Computed outward shift of the neighbours and maximum shift of a host atom in a set of point defects in crystals that contain aluminium

This table holds calculated outward shift of the neighbours and maximum shift of a host atom for 12 point defects in crystals that contain aluminium. The method was EAM, and the program LAMMPS.

```
crystal,crystal structure,defect,mean outward shift of neighbours (Å),max. shift of a host atom (Å)
AlPtMo6,Pm-3,"Pt-on-Al antisite, cell of 32 atoms",0.0,0.008
AlAg3,Cu3Au type,"Al-on-Ag antisite, cell of 32 atoms",0.0,0.013
Al6Ag,C2/m,"Ag-on-Al antisite (next to 2 Ag and 10 Al), cell of 28 atoms",0.0,0.014
MgAlAu2,P6_3/mmc,"Au-on-Al antisite, cell of 32 atoms",0.0,0.026
Al4Cu,Immm,"Cu vacancy, cell of 34 atoms",0.0,0.032
Al,hcp,"Al vacancy, cell of 35 atoms",0.0,0.042
Al5Co4Ni,P4/m,"Co vacancy, cell of 29 atoms",0.0,0.043
TiAl2,I4_1/amd,"Ti vacancy, cell of 23 atoms",0.0,0.063
Al6Cu,C2/m,"Cu vacancy, cell of 34 atoms",0.0,0.077
Al5Ag2,R-3m,"Al vacancy (site 2 of 3), cell of 27 atoms",-0.1,0.112
Al7Cu,C2/m,"Al vacancy (site 3 of 4), cell of 23 atoms",-0.1,0.191
ZrAl2,P6_3/mmc,"Al vacancy (site 2 of 2), cell of 35 atoms",-0.3,0.294
```

The maximum shift of a host atom ranges from 0.008 Å for the Pt-on-Al antisite in AlPtMo6 to 0.294 Å for the Al vacancy in ZrAl2. In general, the maximum shift of a host atom is smaller where the outward shift of the neighbours is larger.